## Calculated lattice parameter a, longitudinal speed of sound, lattice parameter b and Debye temperature of crystals of space group Pmc2_1 that contain oxygen

In the following table, 6 crystals of space group Pmc2_1 that contain oxygen are compared by their lattice parameter a, longitudinal speed of sound, lattice parameter b and Debye temperature, each value calculated with rigid-ion Morse in LAMMPS 22 Jul 2025.

```
crystal     a (Å)  longitudinal speed of sound (km/s)   b (Å)  elastic Debye temperature (K)
TiSiO4      5.541                                5.61  7.7208                            467
MgZnSn2O6   7.735                                6.54  5.2542                            570
Mg3ZnSi2O8  5.980                                7.34  4.8404                            589
Mg3NiSi2O8  5.985                                7.67  4.8409                            636
SrSc2ZrO6   8.084                                7.68  5.3487                            592
MgZnGe2O6   7.285                                8.02  4.9699                            719
```

On the whole, a higher longitudinal speed of sound goes with a higher Debye temperature in this table. An exception to the tendency is found in SrSc2ZrO6 and Mg3NiSi2O8, where the longitudinal speed of sound is higher for SrSc2ZrO6 (7.68 km/s versus 7.67 km/s) while the Debye temperature of SrSc2ZrO6 is lower (592 K versus 636 K). Among these crystals, the highest Debye temperature belongs to MgZnGe2O6 (719 K) and the lowest Debye temperature to TiSiO4 (467 K).